**Films that contain carbon: density of states near the Fermi level and mean nearest-neighbour distance**

Below are the density of states near the Fermi level and mean nearest-neighbour distance of 21 films that contain carbon. All values come from calculations with PBEsol in the unnamed code.

| crystal | crystal structure | film | DOS within 0.2 eV of the Fermi level (states/eV per atom) | mean nearest-neighbour distance (Å) |
|---|---|---|---|---|
| TaSi3C4(11-20) | P3m1 | 7.9 Å | 0.17 | 1.8630 |
| ZnAl3C3(11-20) | R3m | 6.8 Å | 0.46 | 1.9468 |
| V2C(11-20) | CdI2 type | 4.3 Å | 0.90 | 1.9482 |
| Ti3V10Cr2C10(11-20) | – | 7 Å, Cr at the surface | 0.73 | 1.9565 |
| TiV2C2(11-20) | – | 7 Å, Ti at the surface | 0.68 | 1.9576 |
| Ti3CrCN3(010) | Cm | 4.5 Å | 0.54 | 1.9603 |
| MoGeC2(11-20) | P3m1 | 4.8 Å | 0.33 | 1.9634 |
| Ti4C3N(11-20) | R-3m | 6.0 Å | 0.46 | 1.9956 |
| Si3C(11-20) | R3m | 16.5 Å | 0.22 | 2.0020 |
| YMn2GeC(100) | Cmcm | 3.7 Å | 0.90 | 2.0306 |
| Ti3NbCN3(010) | Cm | 4.5 Å | 0.49 | 2.0582 |
| TiWC2(11-20) | – | 8 Å, Ti at the surface | 0.51 | 2.0768 |
| GeSn3C2(11-20) | P3m1 | 5.7 Å | 0.34 | 2.0830 |
| Ta2C(11-20) | – | 8 Å, Ta at the surface | 0.83 | 2.0995 |
| HfTa2Nb3C3(11-20) | – | 9 Å, Hf at the surface | 0.54 | 2.1184 |
| Ta2NbSi2Ge2C2(001) | – | 13 Å, C at the surface | 0.42 | 2.1557 |
| TaNb3C4(11-20) | R-3m | 4.7 Å | 0.59 | 2.1603 |
| GePb2C(11-20) | R3m | 6.1 Å | 0.32 | 2.1842 |
| TaNbC2(10-10) | P-3m1 | 10.8 Å | 0.45 | 2.1920 |
| ZrHfCO(11-20) | R3m | 9.7 Å | 0.37 | 2.1965 |
| Mo3P2C(10-10) | R32 | 6.2 Å | 0.66 | 2.2046 |

Although the mean nearest-neighbour distance of V2C(11-20) (1.9482 Å) is close to that of Ti3CrCN3(010) (1.9603 Å), the densities of states near the Fermi level are clearly apart, 0.90 states/eV per atom and 0.54 states/eV per atom. In this table, the mean nearest-neighbour distance and the density of states near the Fermi level show no clear relation.